# Density, minimum direct gap and volume per atom across crystals that contain germanium

This table covers 8 crystals that contain germanium. Its columns give the density, minimum direct gap and volume per atom, computed with PBE using the unnamed code. The mean atomic mass needs no calculation of this kind. You can read it off the formula.

```
crystal,structure,density (g/cm³),minimum direct gap (eV),mean atomic mass (u),volume per atom (Å³)
MgSi2GeO7,C2,3.770,3.9,24.1,10.61
SiGeO4,C2,2.826,4.2,27.5,16.13
Ti3GeO8,C2/m,4.562,1.4,28.7,10.44
SiGe5N8,Pm,4.831,2.2,35.9,12.36
Cd4SiGeO8,I-4,5.478,1.4,48.5,14.69
RbGeIBr2,P4/mmm,4.005,0.5,89.0,36.88
K2Au2GeSe4,Fddd,5.334,1.3,95.6,29.77
Ge3PbTe2SeS,Pm,6.017,0.5,98.9,27.30
```

Put the mean atomic mass next to the density. Where the mean atomic mass is higher, the density is mostly higher as well. RbGeIBr2 and SiGe5N8 break the pattern. The mean atomic mass of RbGeIBr2 is higher: 89.0 u against 35.9 u. But its density is lower: 4.005 g/cm³ against 4.831 g/cm³. RbGeIBr2 has the heavier atoms, yet it is less dense than SiGe5N8. The reason is that its atoms take up more room. Its volume per atom is 36.88 Å³, against 12.36 Å³ for SiGe5N8. Density is mean atomic mass over volume per atom. So the extra volume outweighs the extra mass. Group the crystals. The 4 that contain oxygen have a mean density of 4.159 g/cm³. The remaining ones have a mean of 5.047 g/cm³. Calculations like these do not tell us whether all of these crystals can be made. Some of them exist only on paper.